Calculations with PBE+D3(BJ) in VASP 6.6.1 gave the volume per atom and effective hole mass of 13 crystals that contain silicon. The table shows the results.

```
crystal            volume per atom (Å³)  hole mass (mₑ)
Si2Se3S (Cm)                     26.287            1.36
SiPbI6 (C2)                      39.167            0.85
SiGeP2 (P3m1)                    22.714            0.48
SiGe2CN4O2 (P1)                  11.183            1.62
SiPbBr6 (C2)                     32.706            1.54
SiSeS (Pbam)                     25.553            1.25
ZnAl2SiO6 (P-3m1)                10.296            1.37
SiPCl (Ima2)                     24.806            1.06
Hg6Si2O7 (C2/m)                  17.244            0.76
ZrHfSi2O8 (Pmm2)                 11.042            2.84
Si2SeS3 (Cm)                     24.635            1.56
SiSeS (Pban)                     25.562            1.23
SiC (zinc blende)                10.275            0.50
```

The volume per atom is largest for SiPbI6, at 39.167 Å³. It is smallest for SiC, at 10.275 Å³. We find no clear link between the effective hole mass and the volume per atom here. The mean volume per atom is 12.441 Å³ for the 4 crystals that contain oxygen. It is 25.745 Å³ for the remaining ones.